Point defects in crystals that contain sulfur: substitution energy and maximum gap near the Fermi level

We have now calculated the substitution energy and maximum gap near the Fermi level for 14 point defects in crystals that contain sulfur, using r2SCAN in VASP, and the results are collected in the table.

| crystal | crystal structure | defect | substitution energy (eV) | max. gap near the Fermi level (eV) |
|---|---|---|---|---|
| AlAgHg2S4 | I-42m | Pb-doped, cell of 40 atoms | 0.6 | 0.916 |
| Mg2Zn4Te3S3 | Cm | Au-doped, cell of 36 atoms | 1.9 | 1.064 |
| InAg2BiS4 | Pmn2_1 | Si-doped, cell of 32 atoms | 0.4 | 1.083 |
| CdCu2GeS4 | Pmn2_1 | Bi-doped, cell of 32 atoms | 1.6 | 0.914 |
| Hf2Sn2TeS7 | Cm | Zr-doped, cell of 24 atoms | 0.0 | 0.252 |
| CuAgS | Pnma | Se-doped, cell of 24 atoms | 0.2 | 0.650 |
| BiAs2S4 | P1 | Ge-doped, cell of 28 atoms | 0.6 | 0.589 |
| TiSn3Se4S4 | Cm | Br-doped, cell of 24 atoms | −0.7 | 0.461 |
| Sc2S3 | Fddd | Sb-doped, cell of 40 atoms | 3.8 | 0.263 |
| PtS | P4_2/m | Cu-doped, cell of 32 atoms | 0.7 | 0.213 |
| ZnAg2SiS4 | Pc | Hg-doped, cell of 32 atoms | 1.6 | 1.928 |
| Ag2HgSiSe2S2 | C2 | As-doped, cell of 32 atoms | 1.2 | 0.358 |
| In2Ag2Se3S | C2 | Cl-doped, cell of 32 atoms | 0.5 | 0.475 |
| ZnHgS2 | P3m1 | Cl-doped, cell of 36 atoms | 0.0 | 0.525 |

Knowing the maximum gap near the Fermi level of a crystal in this table tells us little about its substitution energy. The substitution energy ranges from −0.7 eV for Br-doped TiSn3Se4S4 up to 3.8 eV for Sb-doped Sc2S3. We treat the defects as neutral, with energies given for exchange of atoms with the pure elements.